### Crystals that contain carbon: minimum optical phonon frequency, Poisson's ratio, maximum zone-centre phonon frequency without LO shift and formation energy

9 crystals that contain carbon were calculated with SevenNet-0+D3(BJ) in SevenNet 0.13.0. The table gives their minimum optical phonon frequency, Poisson's ratio, maximum zone-centre phonon frequency without LO shift and formation energy.

```
crystal           min. optical phonon at Γ (cm⁻¹)  Poisson's ratio  max. phonon at Γ, no LO shift (cm⁻¹)  formation energy (eV/atom)
CdSe3C (R-3c)                              -55.13            0.410                                   778                      0.1853
CdCS3 (R-3c)                               -55.49            0.401                                   825                     -0.1000
Si6GeC7 (R3m)                               90.67            0.265                                   855                     -0.2229
Si6SnC7 (R3m)                               76.61            0.270                                   864                     -0.0870
HfSi6C7 (R3m)                               49.47            0.338                                   871                     -0.2692
SiCO4 (C222_1)                              94.05            0.099                                  1141                     -1.8871
SiCO4 (F-43m)                             -192.12            0.349                                  1289                     -1.7375
CsCdCO3F (P-6m2)                          -237.77            0.371                                  1423                     -1.7521
C5Br4 (P2_1/c)                              19.42            0.323                                  1482                      0.0736
```

A higher Poisson's ratio tends to go with a lower minimum optical phonon frequency in this set. Compare CdSe3C with SiCO4 (F-43m): Poisson's ratio 0.410 and 0.349, minimum optical phonon frequency -55.13 cm⁻¹ and -192.12 cm⁻¹. Here the higher Poisson's ratio comes with the higher minimum optical phonon frequency. The Poisson's ratio ranges from 0.099 for SiCO4 (C222_1) to 0.410 for CdSe3C. 3 entries contain cadmium. Their Poisson's ratio averages 0.394, compared with 0.274 for the others. Phonon table: negative frequencies stand for imaginary ones. Where they appear, the structure is not stable in this arrangement.